The following table reports calculated density, mean nearest-neighbour distance and minimum direct gap for 14 crystals that contain boron. The calculations were made with r2SCAN+D3(BJ), and VASP was used throughout.

| crystal | structure | density (g/cm³) | mean nearest-neighbour distance (Å) | minimum direct gap (eV) |
|---|---|---|---|---|
| B4AsN3 | P-6m2 | 2.914 | 1.615 | 0.220 |
| Al2InBP4 | P3m1 | 3.272 | 2.246 | 0.238 |
| GaBAsP | R3m | 4.624 | 2.149 | 0.616 |
| InBP2 | P-4m2 | 4.428 | 2.170 | 0.672 |
| AlB7As8 | Fmm2 | 3.780 | 1.975 | 0.847 |
| AlBP2 | Pmm2 | 2.083 | 1.972 | 0.895 |
| AlB3AsN3 | Pmm2 | 3.081 | 1.555 | 1.153 |
| GaB4As2N3 | Cm | 3.745 | 1.594 | 1.772 |
| GaBN2 | Pmm2 | 3.810 | 1.555 | 2.347 |
| ScB5N6 | P-62m | 2.677 | 1.504 | 2.818 |
| BP | wurtzite | 3.018 | 1.949 | 2.943 |
| BSe | R-3m | 4.608 | 1.885 | 3.270 |
| AlB3N4 | Pmm2 | 2.320 | 1.495 | 3.420 |
| BPO4 | I-4 | 2.838 | 1.473 | 8.611 |

At the upper end of the range in mean nearest-neighbour distance stands Al2InBP4, with 2.246 Å. At the lower end stands BPO4, with 1.473 Å. Crystals with a larger mean nearest-neighbour distance tend, on the whole, to have a smaller minimum direct gap. Compare AlB7As8 and B4AsN3: the mean nearest-neighbour distance is larger for AlB7As8 (1.975 Å against 1.615 Å), whereas the minimum direct gap of AlB7As8 is larger (0.847 eV against 0.220 eV). This does not follow the tendency.

The present calculations say nothing about whether each of these crystals can be made, and a number of them remain hypothetical.